**A table of distance to the site's neighbours, maximum atomic spin moment and change in volume per atom for point defects in crystals that contain oxygen**

I ran PBEsol calculations in VASP for 21 point defects in crystals that contain oxygen, and the table below gives the distance to the site's neighbours, maximum atomic spin moment and change in volume per atom that came out of them.

```
crystal     crystal structure                      defect  mean distance to neighbours (Å)  max. spin moment of an atom (μB)  change in volume (%)
LiTaO3                    R3c  Ti-doped, cell of 40 atoms                            1.969                              0.11                  -0.5
Si3GeO8                   P-4  Al-doped, cell of 24 atoms                            1.742                              0.15                   5.4
K2Al2Sb2O7              P-3m1  Pb-doped, cell of 26 atoms                            2.098                              0.17                   1.6
MgCrO4                   Cmcm                      25% Nb                            1.838                              0.18                   3.2
GeO2                   P3_121  In-doped, cell of 27 atoms                            2.035                              0.22                   3.3
HfO2                   Pca2_1  Mg-doped, cell of 24 atoms                            2.191                              0.36                   0.4
TaNbO5                   P2/m                       5% As                            2.644                              0.36                  -0.9
WMoO6                    P4mm                     4.17% N                            1.803                              0.38                   0.4
MgZn2CdO4                  Pm                     6.25% N                            2.056                              0.42                   0.2
SrWO4                  I4_1/a                     12.5% N                            1.852                              0.47                   1.0
AlGaO3                   P2_1                     8.33% N                            1.885                              0.54                   1.7
Ga2O3                    C2/m                     16.7% N                            1.925                              0.56                   2.2
Mg5ZnO6                  C2/m                      20% Cu                            2.127                              0.57                   0.0
Hf2TiVO8                   Cm                     6.25% N                            1.937                              0.76                   0.3
VO2                  P4_2/mnm  Ta-doped, cell of 24 atoms                            1.979                              1.21                   3.1
TiVO4                    Cmmm                    12.5% Cl                            2.373                              1.54                  11.9
KAlSiO4                  P6_3  Fe-doped, cell of 42 atoms                            1.778                              3.06                   1.3
BaZrO3       cubic perovskite  Fe-doped, cell of 40 atoms                            2.008                              3.29                  -2.1
FeCO3                    R-3c                       25% B                            1.376                              3.80                  -0.5
Fe3PO7                    R3m   F-doped, cell of 33 atoms                            1.634                              4.01                   1.2
BaEuTi2O6              P4/mmm                     16.7% N                            1.933                              6.17                   1.4
```

In this set of crystals, knowing the maximum atomic spin moment tells you little about the distance to the site's neighbours. The 3 crystals that contain titanium have a mean maximum atomic spin moment of 2.82 μB, while the others average 1.10 μB.